## Formation energy and minimum direct gap of crystals of two elements

Below you'll find formation energy and minimum direct gap for 12 crystals of two elements. These are calculated values. I used SIESTA 5.4.2 with AM05.

```
crystal             formation energy (eV/atom)  minimum direct gap (eV)
MgSe (zinc blende)                       -1.21                      2.6
ZnSe (zinc blende)                       -0.59                      1.4
AlN (rock salt)                          -1.44                      5.7
MgS (rock salt)                          -1.45                      3.7
ZnO (rock salt)                          -1.43                      2.4
CdTe (wurtzite)                          -0.36                      0.8
SiGe (wurtzite)                           0.03                      0.4
SiO2 (P3_221)                            -2.74                      6.0
SiO2 (P6_222)                            -2.75                      5.9
SiGe (Imm2)                               0.02                      0.4
HfO2 (P4_2/nmc)                          -3.56                      4.7
LaN (P6_3/mmc)                           -1.47                      0.3
```

The formation energy ranges from -3.56 eV/atom for HfO2 to 0.03 eV/atom for SiGe (wurtzite). Formation energy and minimum direct gap tend to go opposite ways. Where the formation energy is higher, the minimum direct gap is usually smaller. It doesn't hold for every pair. MgSe has a formation energy of -1.21 eV/atom and LaN one of -1.47 eV/atom. Still, the minimum direct gap of MgSe (2.6 eV) is larger than that of LaN (0.3 eV). I split the table. The 4 crystals that contain oxygen average -2.62 eV/atom in formation energy. The remaining ones average -0.81 eV/atom.